Computed defect formation energy, density of states near the Fermi level and maximum atomic spin moment across hydrogen interstitials

None of the values below were measured. The defect formation energy, density of states near the Fermi level and maximum atomic spin moment of these 6 hydrogen interstitials were calculated with PBE in VASP 6.6.1.

| crystal | crystal structure | defect | defect formation energy (eV) | DOS within 0.4 eV of the Fermi level (states/eV per atom) | max. spin moment of an atom (μB) |
|---|---|---|---|---|---|
| TiMn2B6 | R-3m | H interstitial, cell of 37 atoms | 1.862 | 0.443 | 1.983 |
| Fe | I4/mmm | H interstitial, cell of 33 atoms | 0.186 | 1.251 | 1.697 |
| YTiSi | P4/nmm | H interstitial, cell of 25 atoms | -0.740 | 0.972 | 0.340 |
| Ni | I4/mmm | H interstitial, +1.5% biaxial strain in the (001) plane, cell of 28 atoms | 0.063 | 1.504 | 0.667 |
| TiNbCo4 | F-43m | H interstitial, cell of 25 atoms | 0.236 | 1.456 | 0.454 |
| Fe2S3 | R-3c | H interstitial, cell of 31 atoms | 0.715 | 0.660 | 0.689 |

Looking at defect formation energy alone, the H interstitial in TiMn2B6 leads with 1.862 eV, and the H interstitial in YTiSi trails with -0.740 eV. As a rule, defect formation energy and maximum atomic spin moment rise together in this table. The H interstitial in TiNbCo4 and the H interstitial in Fe go against this tendency. The H interstitial in TiNbCo4 has the higher defect formation energy (0.236 eV against 0.186 eV), yet its maximum atomic spin moment is smaller than that of the H interstitial in Fe: 0.454 μB compared with 1.697 μB. In these figures, the defects carry no charge, and atoms are exchanged with the pure elements.